This table contains calculated values of density of states near the Fermi level, work function and maximum atomic spin moment for 6 films with (11-20) faces. The calculations used LDA and were carried out in VASP 6.6.1.

| crystal | crystal structure | film | DOS within 0.2 eV of the Fermi level (states/eV per atom) | work function (eV) | max. spin moment of an atom (μB) |
|---|---|---|---|---|---|
| Fe3CoNiPt(11-20) | P3m1 | 4.0 Å | 1.0 | 5.1 | 2.9 |
| CoPt(11-20) | R-3m | 6.6 Å | 1.4 | 5.2 | 1.9 |
| FeCo2Pt3(11-20) | – | 8 Å, Fe at the surface | 1.3 | 5.2 | 3.0 |
| NaFeO2(11-20) | R-3m | 5.7 Å | 0.5 | 3.5 | 2.6 |
| Co2NiPt3(11-20) | – | 8 Å, Ni at the surface | 1.5 | 5.3 | 1.8 |
| CoAg(11-20) | WC type | 9.2 Å | 1.2 | 4.7 | 1.6 |

Crystals with a larger work function mostly have a higher density of states near the Fermi level as well. The tendency does not hold for Fe3CoNiPt(11-20) compared with CoAg(11-20). Although the work function of Fe3CoNiPt(11-20) is larger (5.1 eV against 4.7 eV), its density of states near the Fermi level, 1.0 states/eV per atom, is lower than the 1.2 states/eV per atom of CoAg(11-20).